Crystals of space group Cm that contain selenium: minimum direct gaps

Here we compare 11 crystals of space group Cm that contain selenium. We calculate their minimum direct gaps with HSE06, using VASP 6.6.1. Before these calculations, we relax the crystal structures with r2SCAN. The column of mean atomic mass needs no calculation. We read it off the formula.

| crystal | mean atomic mass (u) | minimum direct gap (eV) |
|---|---|---|
| Hg3SeS2 | 124.1 | 0.165 |
| HgCdSe2 | 117.7 | 0.680 |
| GaAuHg2Se3S | 117.1 | 0.484 |
| GaAgHg2Se3S | 106.0 | 0.748 |
| Cu2HgSiTe3Se | 102.2 | 0.780 |
| GaCuHg2Se3S | 100.4 | 0.572 |
| Ge2TeSe | 88.0 | 1.008 |
| HfCu2HgSeS3 | 85.2 | 1.714 |
| MgTiSe3 | 61.8 | 0.504 |
| Zn3SeS2 | 56.5 | 2.897 |
| Mg4TeSeS2 | 46.0 | 2.891 |

We find the largest minimum direct gap for Zn3SeS2, at 2.897 eV, and the smallest minimum direct gap for Hg3SeS2, at 0.165 eV. On the whole, the crystals with the higher mean atomic mass have the smaller minimum direct gap. Compare Cu2HgSiTe3Se and MgTiSe3. The mean atomic mass of Cu2HgSiTe3Se is higher, 102.2 u against 61.8 u, but its minimum direct gap is larger: 0.780 eV against 0.504 eV. Another exception appears when we compare GaAgHg2Se3S with GaCuHg2Se3S. Although GaAgHg2Se3S shows the higher mean atomic mass (106.0 u against 100.4 u for GaCuHg2Se3S), its minimum direct gap is larger, with 0.748 eV against 0.572 eV.